## Calculated minimum direct gap, lattice parameter c and mean nearest-neighbour distance of crystals of space group R-3m that contain tellurium

The minimum direct gap, lattice parameter c and mean nearest-neighbour distance of 7 crystals of space group R-3m that contain tellurium follow, all computed in GPAW 26.7.0 with r2SCAN.

| crystal | minimum direct gap (eV) | c (Å) | mean nearest-neighbour distance (Å) |
|---|---|---|---|
| Ba2TeS | 2.268 | 23.5077 | 3.33 |
| Rb4TeS | 2.256 | 28.2775 | 3.43 |
| Pb2TeS | 0.852 | 21.5814 | 3.07 |
| Ge2TeS | 0.252 | 19.5339 | 2.79 |
| Pb2TeSe | 0.832 | 21.9604 | 3.14 |
| GeSnTe2 | 0.253 | 21.3909 | 3.05 |
| TlBiTe2 | 0.595 | 23.7243 | 3.23 |

Of all entries, Ge2TeS shows the smallest minimum direct gap, 0.252 eV, and Ba2TeS the largest minimum direct gap, 2.268 eV. Sorting by minimum direct gap roughly sorts by mean nearest-neighbour distance too: the larger the minimum direct gap, the larger the mean nearest-neighbour distance, on the whole. Compare Pb2TeS with TlBiTe2: the minimum direct gap of Pb2TeS is larger at 0.852 eV (against 0.595 eV), but its mean nearest-neighbour distance of 3.07 Å is smaller than the 3.23 Å of TlBiTe2. Of the crystals listed, 4 contain sulfur. Their mean minimum direct gap is 1.407 eV, that of the others 0.560 eV.